### Calculated net spin moment per atom and density of states near the Fermi level for crystals that contain oxygen

We used VASP with rSCAN to calculate the net spin moment per atom and density of states near the Fermi level of 10 crystals that contain oxygen. The table shows what came out. All crystal structures come from an earlier relaxation with PBEsol.

| crystal | structure | net moment per atom (μB) | DOS within 0.2 eV of the Fermi level (states/eV per atom) |
|---|---|---|---|
| TiNbO4 | I-4m2 | 0.109 | 0.446 |
| LaRuBi2O6 | R3 | 0.100 | 0.371 |
| La2ScRuO6 | Fm-3m | 0.100 | 0.310 |
| La2VZnO6 | P4/mmm | 0.110 | 0.277 |
| RuPbO3 | cubic perovskite | 0.429 | 0.276 |
| MoO2 | I4_1/amd | 0.665 | 0.268 |
| Ba2CuWO6 | Fm-3m | 0.100 | 0.208 |
| Sr2FeRuO6 | P4/mmm | 0.698 | 0.181 |
| TiFeO3 | R3c | 0.800 | 0.142 |
| LiMn2InO4 | Pmm2 | 1.247 | 0.064 |

Although TiNbO4 and La2VZnO6 are very close in net spin moment per atom, at 0.109 μB and 0.110 μB, their densities of states near the Fermi level of 0.446 states/eV per atom and 0.277 states/eV per atom are far apart. Crystals with a larger net spin moment per atom mostly have a lower density of states near the Fermi level. La2VZnO6 and Ba2CuWO6 depart from this pattern. The net spin moment per atom is larger for La2VZnO6 (0.110 μB) than for Ba2CuWO6 (0.100 μB), yet the density of states near the Fermi level of La2VZnO6, at 0.277 states/eV per atom, is higher than the 0.208 states/eV per atom found for Ba2CuWO6.

These results do not tell us if all the crystals can be made in practice. Some of them have only been described on paper.